This table covers 10 crystals of the Cu3Au type. Its columns give the Young's modulus and degree of spin polarisation near the Fermi level, computed with PBEsol using the unnamed code.

| crystal | Young's modulus (GPa) | degree of spin polarisation (%) |
|---|---|---|
| FeIr3 | 593.69 | 2 |
| MnZn3 | 152.43 | 12 |
| LiFe3 | 159.66 | 13 |
| AlNi3 | 248.80 | 38 |
| Co3Rh | 287.45 | 39 |
| MnAl3 | 173.89 | 39 |
| FePd3 | 209.59 | 46 |
| NiPd3 | 187.81 | 52 |
| Co3Pt | 293.31 | 65 |
| Fe3Au | 211.50 | 66 |

In the table, FeIr3 has the highest Young's modulus. That value is 593.69 GPa. At the other end sits MnZn3, with 152.43 GPa. For these crystals, the Young's modulus and the degree of spin polarisation near the Fermi level show no clear link.